Density and lattice parameter a for a set of crystals of space group I-42d

The values below are calculated, not measured. They give the density and lattice parameter a of 11 crystals of space group I-42d, from rSCAN runs in VASP. Unlike the other columns, the mean atomic mass follows directly from the formula.

| crystal | mean atomic mass (u) | density (g/cm³) | a (Å) |
|---|---|---|---|
| InAgSe2 | 95 | 5.6 | 6.14 |
| LiInTe2 | 94 | 4.7 | 6.49 |
| LiGaTe2 | 83 | 4.6 | 6.36 |
| CaPbP2 | 77 | 4.4 | 6.83 |
| SiPbP2 | 74 | 5.5 | 6.69 |
| MgPbP2 | 73 | 4.6 | 5.96 |
| LiAlTe2 | 72 | 4.0 | 6.39 |
| LiGaSe2 | 59 | 4.2 | 5.86 |
| LiGaS2 | 35 | 2.9 | 5.56 |
| MgSiP2 | 29 | 2.3 | 5.71 |
| SiO2 | 20 | 2.2 | 4.94 |

The lattice parameter a and the mean atomic mass tend to rise together. A larger lattice parameter a usually comes with a higher mean atomic mass. Among the departures from this tendency is SiPbP2. Its lattice parameter a of 6.69 Å exceeds the 6.14 Å of InAgSe2, whereas its mean atomic mass (74 u) is lower than the 95 u found for InAgSe2. CaPbP2 and LiInTe2 also break the trend. The lattice parameter a of CaPbP2 is larger, at 6.83 Å against 6.49 Å. But the mean atomic mass of CaPbP2 is lower, at 77 u against 94 u. Of all crystals here, CaPbP2 has the largest lattice parameter a. Its value is 6.83 Å. The smallest lattice parameter a belongs to SiO2, with 4.94 Å.